Results for sheets that contain bismuth: mean nearest-neighbour distance and in-plane Young's modulus

For 6 sheets that contain bismuth I calculated the mean nearest-neighbour distance and in-plane Young's modulus with PBEsol, using GPAW 26.7.0, and the following table sets out the results.

```
crystal   mean nearest-neighbour distance (Å)  in-plane Young's modulus (N/m)
SrBi2Se4                                2.938                           77.01
CdBi2Se4                                2.823                           82.47
InBiPCl                                 2.742                           38.36
InBiPBr                                 2.805                           42.85
InBiPF                                  2.526                           44.80
InBiPI                                  2.859                           46.24
```

I find the highest in-plane Young's modulus for CdBi2Se4, at 82.47 N/m, and the lowest for InBiPCl, at 38.36 N/m. Where the in-plane Young's modulus is higher, the mean nearest-neighbour distance is mostly larger as well. I would point to CdBi2Se4 and SrBi2Se4 as a case that goes against this. Although CdBi2Se4 has the higher in-plane Young's modulus (82.47 N/m, compared with 77.01 N/m), its mean nearest-neighbour distance (2.823 Å) is smaller than that of SrBi2Se4 (2.938 Å).